Computed values for crystals of space group P4/mmm: transverse speed of sound, shear modulus and entropy at 298 K

The table below covers 9 crystals of space group P4/mmm. For each one it gives the transverse speed of sound, shear modulus and entropy at 298 K as I computed them with PBEsol in VASP 6.6.1.

```json
[
  {"crystal": "TiVC2", "transverse speed of sound (km/s)": 6.223, "shear modulus (GPa)": 213, "entropy at 298 K (J/(K·mol of atoms))": 13},
  {"crystal": "ZrNbC2", "transverse speed of sound (km/s)": 5.205, "shear modulus (GPa)": 198, "entropy at 298 K (J/(K·mol of atoms))": 17},
  {"crystal": "ZrTaCN", "transverse speed of sound (km/s)": 4.224, "shear modulus (GPa)": 193, "entropy at 298 K (J/(K·mol of atoms))": 20},
  {"crystal": "Al2NiOs", "transverse speed of sound (km/s)": 3.488, "shear modulus (GPa)": 121, "entropy at 298 K (J/(K·mol of atoms))": 25},
  {"crystal": "TiNbH4", "transverse speed of sound (km/s)": 3.222, "shear modulus (GPa)": 57, "entropy at 298 K (J/(K·mol of atoms))": 10},
  {"crystal": "Mg2AuRh", "transverse speed of sound (km/s)": 2.452, "shear modulus (GPa)": 55, "entropy at 298 K (J/(K·mol of atoms))": 33},
  {"crystal": "La2SbAs", "transverse speed of sound (km/s)": 2.367, "shear modulus (GPa)": 35, "entropy at 298 K (J/(K·mol of atoms))": 42},
  {"crystal": "Y2CdHg", "transverse speed of sound (km/s)": 1.844, "shear modulus (GPa)": 28, "entropy at 298 K (J/(K·mol of atoms))": 48},
  {"crystal": "Rb2IBr", "transverse speed of sound (km/s)": 1.301, "shear modulus (GPa)": 6, "entropy at 298 K (J/(K·mol of atoms))": 58}
]
```

Rb2IBr has the highest entropy at 298 K in the table at 58 J/(K·mol of atoms), and TiNbH4 has the lowest entropy at 298 K at 10 J/(K·mol of atoms). I see a tendency for a higher transverse speed of sound to come with a lower entropy at 298 K, with a few entries that don't follow it.

It doesn't hold for every pair. For ZrNbC2 I get a transverse speed of sound of 5.205 km/s and an entropy at 298 K of 17 J/(K·mol of atoms), for TiNbH4 a transverse speed of sound of 3.222 km/s and an entropy at 298 K of 10 J/(K·mol of atoms), so ZrNbC2 has the higher transverse speed of sound but its entropy at 298 K is higher. The 3 crystals that contain carbon have a mean entropy at 298 K of 17 J/(K·mol of atoms), the others one of 36 J/(K·mol of atoms).